Here we look at 17 films with (110) faces. For each one, the work function, surface energy and mean nearest-neighbour distance were calculated with r2SCAN, using VASP 6.6.1.

```
crystal	crystal structure	film	work function (eV)	surface energy (J/m²)	mean nearest-neighbour distance (Å)
ZrTi2CN2(110)	I4mm	6.6 Å	2.9	1.51	2.1009
SrHf5(110)	P2/m	11.1 Å	2.9	1.27	2.9565
Th(110)	fcc	10.5 Å	3.0	1.36	3.4852
NbO(110)	Pm-3m	3.9 Å	3.1	2.89	1.9974
LiLu2Pt(110)	Heusler	9.6 Å	3.3	1.15	2.9045
CaCdAu2(110)	Heusler	9.7 Å	3.4	0.69	2.9405
HfAl(110)	Cmcm	6.2 Å	3.4	2.29	2.7269
W6C5(110)	C2/m	13.1 Å	4.2	2.20	2.0705
NbAlNi2(110)	Heusler	6.3 Å	4.3	2.13	2.4937
WMoSi4(110)	P4/mmm	4.5 Å	4.4	2.29	2.5181
Al2Ru(110)	I4/mmm	8.9 Å	4.5	1.94	2.5486
NbMo(110)	CsCl type	11.3 Å	4.5	2.73	2.7440
GaSnTe2(110)	P4/mmm	12.2 Å	4.6	0.16	2.9432
Nb2Mo3(110)	I4/mmm	6.7 Å	4.6	2.86	2.6908
BSi2As(110)	I-42d	9.0 Å	4.6	1.69	2.0548
Ag5Au4(110)	I4/mmm	18.3 Å	4.7	0.94	2.8833
SrB6(110)	Pm-3m	14.8 Å	4.9	3.04	1.8809
```

- Of the crystals in the table, SrB6(110) has the highest surface energy, at 3.04 J/m², and GaSnTe2(110) has the lowest, at 0.16 J/m².
- The mean nearest-neighbour distance and the surface energy tend to move in opposite directions in this table, although not without exception.
- Not every pair follows this. The surface energy of NbMo(110) (2.73 J/m²) is higher than that of ZrTi2CN2(110) (1.51 J/m²), even though NbMo(110) has a larger mean nearest-neighbour distance, 2.7440 Å against 2.1009 Å.
- Among the crystals in the table, 4 contain niobium. Their mean surface energy is 2.65 J/m², whereas the mean for the others is 1.58 J/m².